We calculated the elastic constant C11 and electron mean free path at 300 K of 11 crystals of space group Pm-3m with PBEsol, using the unnamed code. The table shows the results.

```
crystal   C11 (GPa)  electron mean free path at 300 K (nm)
La3GaO          144                                    6.6
Hf3CuN4         526                                    7.3
Y3InO           161                                    7.2
Ti3TaC4         617                                    9.4
La3YO            92                                    5.2
Y3AlO           170                                    6.4
HfNb3CN3        666                                    1.8
Ti4O            265                                    4.3
HfTi3CN3        638                                    5.5
Ti4BN3          559                                    6.3
Y3GaO           177                                    6.6
```

Among these crystals, the electron mean free path at 300 K is longest for Ti3TaC4 (9.4 nm) and shortest for HfNb3CN3 (1.8 nm). Comparing the electron mean free path at 300 K with the elastic constant C11 across the table reveals no clear pattern.

Each step down the group in the series Y3AlO 6.4 nm, Y3GaO 6.6 nm, Y3InO 7.2 nm leads to a higher electron mean free path at 300 K. Y3AlO and Ti4BN3 have nearly the same electron mean free path at 300 K (6.4 nm and 6.3 nm) but clearly different elastic constants C11 (170 GPa and 559 GPa).